### Crystals of space group C2/c: minimum direct gaps

Calculated minimum direct gaps of 17 crystals of space group C2/c are given below. Method: HSE06@PBE. Program: GPAW 26.7.0. Geometry relaxation was done separately, with r2SCAN. The mean atomic mass is not a calculated result. It follows from the formula.

| crystal | mean atomic mass (u) | minimum direct gap (eV) |
|---|---|---|
| TaPO5 | 42 | 5.57 |
| NaZnBO3 | 25 | 4.93 |
| K2As4S7 | 46 | 2.71 |
| CsGaS2 | 67 | 4.26 |
| K2CO3 | 23 | 5.87 |
| K2P4S7 | 33 | 2.51 |
| YTaS4 | 66 | 1.68 |
| Ge2SnO6 | 40 | 4.30 |
| SrSe2C2N2 | 43 | 4.51 |
| Al2Ge2O7 | 28 | 5.60 |
| K2Sn2Se5 | 79 | 1.78 |
| K2Bi4S7 | 88 | 2.23 |
| Ag3AsS3 | 71 | 2.74 |
| PdP2 | 56 | 1.54 |
| Pb3TeSe2 | 151 | 0.84 |
| K2Sb4S7 | 61 | 2.41 |
| BaSe2 | 98 | 1.69 |

Crystals with a higher mean atomic mass mostly have a smaller minimum direct gap. K2Bi4S7 and PdP2 depart from this. The mean atomic mass of K2Bi4S7 is higher (88 u against 56 u), but its minimum direct gap is larger (2.23 eV against 1.54 eV).

A further exception is CsGaS2. Its mean atomic mass of 67 u is higher than that of K2P4S7 (33 u), but its minimum direct gap of 4.26 eV is larger than the 2.51 eV of K2P4S7. Crystals that contain oxygen (5 of them) average 5.25 eV in minimum direct gap. The remaining crystals average 2.41 eV. Minimum direct gap shows no steady trend down the group in the series K2P4S7 2.51 eV, K2As4S7 2.71 eV, K2Sb4S7 2.41 eV, K2Bi4S7 2.23 eV.